For 9 crystals of three elements, the maximum atomic spin moment and density of states near the Fermi level given below were calculated with revTPSS, using VASP 6.6.1. These calculations used structures relaxed in advance with PBE.

| crystal | structure | max. spin moment of an atom (μB) | DOS within 0.2 eV of the Fermi level (states/eV per atom) |
|---|---|---|---|
| Mn3AsC | Pm-3m | 1.0 | 0.81 |
| Mn2ZnAg | P4/mmm | 3.5 | 0.85 |
| NiCu3Pt2 | P-3m1 | 0.8 | 0.75 |
| NiCu3Ir2 | P-3m1 | 0.7 | 0.91 |
| Fe2Co3Cu3 | P-4m2 | 2.8 | 0.66 |
| Mn2CdHg | Heusler | 3.8 | 0.53 |
| MnFe2Pt | Pmm2 | 3.4 | 0.74 |
| CoNiSi | P3m1 | 0.6 | 0.64 |
| CoCu3N | R3m | 0.7 | 0.68 |

The density of states near the Fermi level is highest for NiCu3Ir2, at 0.91 states/eV per atom, and lowest for Mn2CdHg, at 0.53 states/eV per atom. Among the crystals listed, the maximum atomic spin moment gives no clear indication of the density of states near the Fermi level. The 3 crystals that contain cobalt have a mean density of states near the Fermi level of 0.66 states/eV per atom, the others a mean of 0.77 states/eV per atom.